**On the maximum shift of a host atom, maximum gap near the Fermi level, outward shift of the neighbours and defect formation energy of zirconium vacancies**

The following table gives the maximum shift of a host atom, maximum gap near the Fermi level, outward shift of the neighbours and defect formation energy of 9 zirconium vacancies. Every value in it was calculated with r2SCAN in the unnamed plane-wave code.

\begin{tabular}{lrrrrrr}
\hline
crystal & crystal structure & defect & max. shift of a host atom (Å) & max. gap near the Fermi level (eV) & mean outward shift of neighbours (Å) & defect formation energy (eV) \\
\hline
Zr2Sn2SeS7 & Cm & Zr vacancy (next to 5 S and 1 Se), cell of 23 atoms & 0.802 & 0.971 & -0.19 & 6.436 \\
ZrSeS & – & Zr vacancy (next to 2 S and 4 Se), sheet, cell of 35 atoms & 0.776 & 1.159 & -0.27 & 7.136 \\
BaZrS3 & Pnma & Zr vacancy, cell of 39 atoms & 1.881 & 1.187 & -0.27 & 7.695 \\
ScZrAgS4 & Imma & Zr vacancy, cell of 27 atoms & 0.187 & 0.881 & 0.06 & 9.555 \\
ZrTi3O8 & Pmm2 & Zr vacancy, cell of 47 atoms & 1.127 & 2.347 & 0.36 & 14.520 \\
ZrHf3O8 & P-42m & Zr vacancy, cell of 47 atoms & 1.327 & 4.181 & 0.26 & 14.725 \\
Zr3GeO8 & Cmmm & Zr vacancy (site 1 of 2), cell of 23 atoms & 0.581 & 2.638 & 0.21 & 16.819 \\
Ba3Zr2O7 & I4/mmm & Zr vacancy, cell of 23 atoms & 0.269 & 2.576 & 0.11 & 16.895 \\
Ba4Zr3SnO12 & P4/mmm & Zr vacancy (site 1 of 2), cell of 39 atoms & 0.158 & 2.621 & 0.09 & 17.790 \\
\hline
\end{tabular}

Of the crystals in the table, the Zr vacancy in ZrHf3O8 has the largest maximum gap near the Fermi level (4.181 eV) and the Zr vacancy in ScZrAgS4 the smallest (0.881 eV). If I compare two crystals from the table, the one with the higher defect formation energy more often than not has the larger maximum gap near the Fermi level. Compare the Zr vacancy in ScZrAgS4 and the Zr vacancy in ZrSeS. The defect formation energy is 9.555 eV for the Zr vacancy in ScZrAgS4 and 7.136 eV for the Zr vacancy in ZrSeS, the maximum gap near the Fermi level 0.881 eV and 1.159 eV. Here the crystal with the higher defect formation energy has the smaller maximum gap near the Fermi level, contrary to the trend. The Zr vacancy in Ba3Zr2O7 and the Zr vacancy in ZrHf3O8 break the tendency too. I get a higher defect formation energy for the Zr vacancy in Ba3Zr2O7 (16.895 eV, compared with 14.725 eV for the Zr vacancy in ZrHf3O8), but the maximum gap near the Fermi level of the Zr vacancy in Ba3Zr2O7 is smaller, at 2.576 eV compared with 4.181 eV. I would single out the Zr vacancy in ZrTi3O8 and the Zr vacancy in ZrHf3O8: close in defect formation energy (14.520 eV, 14.725 eV), clearly apart in maximum gap near the Fermi level (2.347 eV, 4.181 eV). For the defect energies, atoms are exchanged with the pure elements, and the defects are neutral.